We list below the volume per atom, Young's modulus and Poisson's ratio of 8 crystals that contain silver. None of these numbers is measured: all come from PET-MAD-S 1.6 calculations run in UPET.

| crystal | structure | volume per atom (Å³) | Young's modulus (GPa) | Poisson's ratio |
|---|---|---|---|---|
| ZnAg | CsCl type | 15.566 | 56.40 | 0.394 |
| AlAgMo2O8 | P2/c | 11.385 | 105.30 | 0.343 |
| GaAg9Sn2 | P-3m1 | 18.398 | 41.77 | 0.404 |
| AgPd3 | Cu3Au type | 15.522 | 118.28 | 0.366 |
| Zn2Ag3 | R-3m | 16.232 | 67.53 | 0.370 |
| LiGaAg2 | Heusler | 15.653 | 75.33 | 0.331 |
| InAgO2 | R-3m | 14.736 | 77.42 | 0.391 |
| ScInAg2S4 | I-4 | 24.397 | 26.91 | 0.417 |

- The Poisson's ratio ranges from 0.331 for LiGaAg2 up to 0.417 for ScInAg2S4.
- Crystals with a higher Young's modulus mostly have a lower Poisson's ratio.
- One exception: AgPd3 has a higher Young's modulus than LiGaAg2 (118.28 GPa against 75.33 GPa), while its Poisson's ratio is higher (0.366 against 0.331).